Table of bulk modulus, shear modulus and elastic constant C11 for crystals that contain bromine

For 6 crystals that contain bromine, the table gives bulk modulus, shear modulus and elastic constant C11 as calculated with rev-vdW-DF2 in Quantum ESPRESSO 7.5.

```
crystal   structure  bulk modulus (GPa)  shear modulus (GPa)  C11 (GPa)
SnBr4         P-43m                6.10                  4.0      10.14
PBr3           P6_3                7.59                  4.5      14.43
PbIBr          P3m1               14.11                  6.8      28.81
SnIBr          P3m1               15.87                  7.6      31.42
AuBr       P4_2/ncm               17.93                  7.4      28.05
La2GeBr2       R-3m               25.45                 14.4      67.14
```

In most cases, the crystals with the higher shear modulus also have the higher elastic constant C11. Compare AuBr with PbIBr: shear modulus 7.4 GPa against 6.8 GPa, elastic constant C11 28.05 GPa against 28.81 GPa. The shear modulus of AuBr is higher, and still its elastic constant C11 is lower. The elastic constant C11 ranges from 10.14 GPa for SnBr4 to 67.14 GPa for La2GeBr2.